## Computed volume per atom, phonon-limited resistivity at 300 K and product of resistivity and mean free path in crystals of space group P-6m2 that contain ruthenium

Here we consider 9 crystals of space group P-6m2 that contain ruthenium and report their volume per atom, phonon-limited resistivity at 300 K and product of resistivity and mean free path, which were calculated at the r2SCAN level with the unnamed plane-wave code.

| crystal | volume per atom (Å³) | resistivity from phonons at 300 K (μΩ cm) | resistivity × mean free path (×10⁻¹⁶ Ω m²) |
|---|---|---|---|
| NbRuGe | 15.3 | 29.4 | 10.3 |
| TaRuGe | 15.3 | 29.1 | 9.9 |
| RuMoGe | 14.5 | 14.4 | 14.0 |
| PtRu5 | 13.8 | 11.0 | 5.6 |
| AlRu5 | 13.6 | 13.2 | 7.6 |
| RhRu3 | 13.5 | 8.8 | 5.5 |
| CuRu5 | 13.3 | 12.4 | 6.1 |
| CuRu3 | 13.2 | 10.3 | 6.4 |
| NiRu5 | 13.1 | 11.2 | 5.5 |

In most cases, a crystal with a higher phonon-limited resistivity at 300 K than another also has a larger volume per atom. Not every pair follows this pattern. Although NiRu5 has a higher phonon-limited resistivity at 300 K than RhRu3, 11.2 μΩ cm versus 8.8 μΩ cm, its volume per atom of 13.1 Å³ is smaller than that of RhRu3, which is 13.5 Å³. Another exception is found in CuRu5 and PtRu5. Here CuRu5 has the higher phonon-limited resistivity at 300 K, 12.4 μΩ cm against 11.0 μΩ cm for PtRu5, while its volume per atom of 13.3 Å³ is smaller than that of PtRu5, which is 13.8 Å³. Averaged over the 3 crystals that contain germanium, the volume per atom is 15.0 Å³, while the remaining crystals average 13.4 Å³.